For 9 crystals that contain bismuth, the maximum atomic spin moments were calculated with PBE. The program used was SIESTA. The table below shows the results. The structures used here are not relaxed with the same method. They were relaxed earlier with PBEsol. The column with the mean atomic mass was not calculated. It is obtained from the formula of each crystal.

```
crystal     structure  mean atomic mass (u)  max. spin moment of an atom (μB)
LaRu2BiO6         R32                    65                               0.6
SrFePbBiO6      F-43m                    66                               2.4
TiAl2BiO6         R32                    41                               0.9
FeBi             Cmcm                   132                               2.3
FeSnBi2O6          R3                    69                               3.6
Fe2RuBiO6          R3                    52                               3.7
MnBiO3           P4mm                    62                               3.6
YGaFe3Bi        P-6m2                    89                               2.3
BiFeO3            R3c                    63                               3.7
```

The 6 crystals that contain iron have a mean maximum atomic spin moment of 3.0 μB. The mean for the other crystals is 1.7 μB. The mean atomic mass does not follow the maximum atomic spin moment in any clear way for these crystals.